Table of band gap, electron affinity and mean nearest-neighbour distance for films that contain carbon

For 6 films that contain carbon, band gap, electron affinity and mean nearest-neighbour distance were computed with PBEsol, using CP2K 2026.2, and are collected below.

| crystal | crystal structure | film | band gap (eV) | electron affinity (eV) | mean nearest-neighbour distance (Å) |
|---|---|---|---|---|---|
| Si2GeC(11-20) | R3m | 3.4 Å | 0.467 | 4.248 | 1.94 |
| SrC2(110) | I4/mmm | 11.6 Å | 1.480 | 3.154 | 1.76 |
| Rb3Sr3Se2C3O7F3(11-20) | – | 8 Å, Se at the surface | 2.745 | 2.185 | 1.89 |
| Rb3Sr3C3S2O7F3(11-20) | – | 8 Å, S at the surface | 3.162 | 2.043 | 1.88 |
| RbSrCO3F(11-20) | – | 8 Å, O at the surface | 3.635 | 1.700 | 1.84 |
| CsCSN(100) | Pnma | 12.3 Å | 4.208 | 1.288 | 1.80 |

Sorting the table on band gap turns the order by electron affinity exactly upside down. The largest electron affinity in the table belongs to Si2GeC(11-20) (4.248 eV), the smallest electron affinity to CsCSN(100) (1.288 eV). Among the 3 crystals that contain oxygen, the mean electron affinity comes to 1.976 eV, while the others have a mean of 2.897 eV.